This table holds the band gap and formation energy that I calculated for 8 crystals of space group Aem2. The calculations were done with PBEsol in Quantum ESPRESSO. I derived the mean atomic mass from each formula. It is not a calculated result.

```
crystal    band gap (eV)  formation energy (eV/atom)  mean atomic mass (u)
La2TeSO2             0.0                       −2.57                 78.25
LiVPO5               0.6                       −2.38                 21.11
GaCd2AgO4            0.0                       −1.07                 58.30
CaIn2Se4             1.3                       −0.85                 83.66
GaInHgS4             0.7                       −0.50                 73.34
GaInHgSe4            0.2                       −0.44                100.15
InCuO                0.0                       −0.44                 64.79
GaInHgTe4            0.2                       −0.24                127.93
```

The 4 crystals that contain oxygen have a mean band gap of 0.1 eV. The others have a mean of 0.6 eV. In this table, knowing the band gap of a crystal tells me little about its mean atomic mass. Measured band gaps are usually larger than those calculated with PBEsol.